### Table of maximum shift of a host atom and outward shift of the neighbours for point defects in crystals that contain aluminium

Calculations with SevenNet-l3i5 in SevenNet 0.13.0 supplied the maximum shift of a host atom and outward shift of the neighbours shown below for 8 point defects in crystals that contain aluminium.

| crystal | crystal structure | defect | max. shift of a host atom (Å) | mean outward shift of neighbours (Å) |
|---|---|---|---|---|
| AlGaIn2O6 | P-6m2 | O vacancy (next to 3 Ga), cell of 29 atoms | 0.12 | −0.124 |
| Al4AsP3 | I-42m | P-on-As antisite, −0.5% biaxial strain in the (001) plane, cell of 40 atoms | 0.08 | −0.080 |
| Al3Ru2 | I4/mmm | Al vacancy (next to 9 Al and 5 Ru), cell of 44 atoms | 0.20 | −0.040 |
| TiAlCu | P3m1 | Ti vacancy, cell of 26 atoms | 0.03 | −0.017 |
| ScAl2 | cubic Laves | Al-on-Sc antisite, cell of 24 atoms | 0.08 | −0.001 |
| AlGa2As3 | Cmc2_1 | Ga-on-Al antisite, cell of 24 atoms | 0.01 | 0.009 |
| Cr3AlCl4O4 | – | O vacancy (next to 4 Cr), sheet, cell of 23 atoms | 0.13 | 0.069 |
| GaAlN2 | P3m1 | Al vacancy (site 2 of 3), cell of 47 atoms | 0.27 | 0.241 |

No crystal in the table exceeds the maximum shift of a host atom of the Al vacancy in GaAlN2, which is 0.27 Å, and none falls below that of the Ga-on-Al antisite in AlGa2As3, which is 0.01 Å. The outward shift of the neighbours and the maximum shift of a host atom show no clear relation in this table.